Calculated effective hole mass, band gap and effective electron mass of crystals that contain tellurium

Below are effective hole mass, band gap and effective electron mass of 9 crystals that contain tellurium, all computed with r2SCAN using the unnamed plane-wave code. The geometries come from an earlier rVV10 relaxation.

```
crystal,structure,hole mass (mₑ),band gap (eV),electron mass (mₑ)
Y2Ge2Te5,P-3m1,0.86,1.0,0.70
Ge6Sn2TeSe6S,Cm,0.44,1.0,0.27
GeBiSb3Te7,P3m1,0.06,0.4,0.14
GeBi2Sb2Te7,P-3m1,0.07,0.5,0.14
Ge4PbTe4S,R3m,0.28,0.9,0.24
Ge2BiSbTe5,P3m1,0.08,0.5,0.12
Ge4SnTe4S,R3m,0.23,0.8,0.23
Mo4Te3Se4S,Pm,1.09,0.7,0.70
Ga4TeSeS2,P3m1,0.27,0.7,0.15
```

Averaged over the 3 crystals that contain antimony, the band gap is 0.5 eV. For the rest it is 0.8 eV. A larger band gap mostly goes with a larger effective electron mass. One case against the tendency is Ge4PbTe4S versus Mo4Te3Se4S: band gap 0.9 eV against 0.7 eV, but effective electron mass 0.24 mₑ against 0.70 mₑ, so the effective electron mass of Ge4PbTe4S is smaller.